Crystals that contain aluminium: calculated minimum direct gaps

Calculations with PBE0@PBE, carried out in GPAW 26.7.0, provide the minimum direct gaps of the 21 crystals that contain aluminium listed below. The geometries were taken from an earlier relaxation with PBE. It should be kept in mind that the mean atomic mass follows from the composition and was not calculated.

```
crystal	structure	mean atomic mass (u)	minimum direct gap (eV)
AlGa2P2N	Imm2	40.4	1.716
Al2GaB3P3N3	P31m	24.3	2.466
AlGa2P3	C222	43.2	2.972
Al2GaP3	Cm	36.1	3.138
Al2GaP3	I-4m2	36.1	3.221
Al2CS	R3m	24.5	3.443
Al2GaP3	P3m1	36.1	3.536
CsAlTeSe	Fmmm	91.6	3.704
AlGaSnO5	P2/m	36.9	4.550
GaAlN2	Pmn2_1	31.2	4.693
Zn2Al3InO8	Cm	32.5	4.710
Al6GaBN8	P-42m	22.2	5.170
Al7GaN8	P3m1	23.2	5.352
Li2ZrAlBO6	R3m	21.7	5.456
AlGaO3	Cm	28.9	5.597
La2YAl3O9	Cmmm	39.4	5.970
LaAlO3	cubic perovskite	42.8	6.005
YAlO3	cubic perovskite	32.8	6.053
YTaNbAlO8	P2	43.1	6.223
NbAlO4	C2/m	30.6	6.452
LaLuAl2O6	Pmma	46.4	6.860
```

At 6.860 eV, the minimum direct gap of LaLuAl2O6 is the largest in this set. That of AlGa2P2N, at 1.716 eV, is the smallest. Within this set of crystals, the mean atomic mass shows no evident dependence on the minimum direct gap.